Computed values of minimum direct gaps for crystals that contain tin

This table holds calculated minimum direct gaps for 16 crystals that contain tin. I ran the calculations in GPAW 26.7.0 at the PBE level. The structures used here were relaxed beforehand with r2SCAN. The mean atomic mass in the table is not a calculated result. It follows from the formula.

| crystal | mean atomic mass (u) | minimum direct gap (eV) |
|---|---|---|
| HfSi2SnO8 (Imm2) | 40 | 3.024 |
| ZrHfSn2O6 (P4mm) | 60 | 2.110 |
| Sr2HfSnO6 (C2/m) | 57 | 4.260 |
| SrSnO3 (Imma) | 51 | 1.955 |
| SnO2 (Cc) | 50 | 2.303 |
| Ge3SnTe4 (C2/m) | 106 | 0.324 |
| WSnO5 (I4mm) | 55 | 2.351 |
| SnSeS (Imma) | 77 | 0.472 |
| Sr2TiSnO6 (P4/mmm) | 44 | 2.378 |
| SnSiO4 (Cmmm) | 35 | 1.980 |
| HgSnH2O4 (Pmc2_1) | 48 | 0.364 |
| SnO2 (P6_3/mmc) | 50 | 1.479 |
| NaLaSn2O6 (Fm-3m) | 50 | 1.787 |
| Hf4SiGeSn2O16 (P-4m2) | 55 | 3.405 |
| HfSiSn2O8 (Pmmm) | 48 | 1.723 |
| K2SnCl6 (P2_1/c) | 46 | 2.914 |

In these data the minimum direct gap shows no clear dependence on the mean atomic mass. Separating out the 5 crystals that contain hafnium gives a mean minimum direct gap of 2.904 eV for them and 1.664 eV for the rest. The minimum direct gap of Sr2HfSnO6, 4.260 eV, is the largest in the table, and that of Ge3SnTe4, 0.324 eV, is the smallest.

These results say nothing about whether each crystal can be made. Some of the crystals have so far been described only on paper.